The maximum zone-centre phonon frequency without LO shift and density of crystals of space group P4_2/mnm

Each row of the table is one of 12 crystals of space group P4_2/mnm. The columns give the maximum zone-centre phonon frequency without LO shift and density from PBEsol calculations. VASP 6.6.1 was used for all of them.

| crystal | max. phonon at Γ, no LO shift (cm⁻¹) | density (g/cm³) |
|---|---|---|
| WO2 | 743 | 10.86 |
| WSe2 | 294 | 9.04 |
| MgTa2O6 | 878 | 7.80 |
| TiSe2 | 322 | 5.20 |
| ZnF2 | 506 | 4.91 |
| InP | 341 | 4.52 |
| TiO2 | 794 | 4.27 |
| GaP | 394 | 3.94 |
| TiS2 | 402 | 3.28 |
| MgF2 | 507 | 3.17 |
| Li2TiF6 | 700 | 3.05 |
| AlP | 460 | 2.24 |

For these crystals, the maximum zone-centre phonon frequency without LO shift and the density appear unrelated. The highest maximum zone-centre phonon frequency without LO shift in the table is that of MgTa2O6. The lowest is that of WSe2.